**Surface energy and band gap of films with (11-20) faces**

This table gives 14 films with (11-20) faces and their surface energy and band gap. All values come from PBE calculations run in VASP.

| crystal | crystal structure | film | surface energy (J/m²) | band gap (eV) |
|---|---|---|---|---|
| BaMgC2O6(11-20) | R-3m | 7.6 Å | 0.732 | 3.80 |
| Mg2AsI(11-20) | R3m | 4.4 Å | 0.255 | 1.89 |
| ZnHgSeS(11-20) | P3m1 | 8.3 Å | 0.169 | 1.34 |
| ZnHg4Se5(11-20) | R3m | 4.4 Å | 0.093 | 1.29 |
| Zn2CdO3(11-20) | P3m1 | 6.7 Å | 0.660 | 1.00 |
| Al3GaSb4(11-20) | R3m | 8.8 Å | 0.505 | 0.75 |
| Al2In2CoAu(11-20) | R-3m | 4.2 Å | 0.899 | 0.00 |
| VMoN2(11-20) | P-6m2 | 5.6 Å | 2.502 | 0.00 |
| Ni3CuSn2(11-20) | P-6m2 | 4.3 Å | 0.781 | 0.00 |
| ZrC(11-20) | R3m | 4.9 Å | 2.141 | 0.00 |
| IrSn(11-20) | NiAs type | 4.0 Å | 1.401 | 0.00 |
| EuGe2(11-20) | P6/mmm | 11.0 Å | 0.530 | 0.00 |
| NbMoN2(11-20) | P6_3/mmc | 7.2 Å | 2.498 | 0.00 |
| InNiCu(11-20) | P3m1 | 8.4 Å | 1.043 | 0.00 |

The surface energy and the band gap tend to move in opposite directions. A higher surface energy usually goes with a smaller band gap. BaMgC2O6(11-20) goes against this tendency when set beside ZnHg4Se5(11-20). Its surface energy is higher (0.732 J/m² against 0.093 J/m²). Its band gap is larger (3.80 eV against 1.29 eV). The mean surface energy is 0.307 J/m² for the 3 crystals that contain zinc. It is 1.208 J/m² for the rest.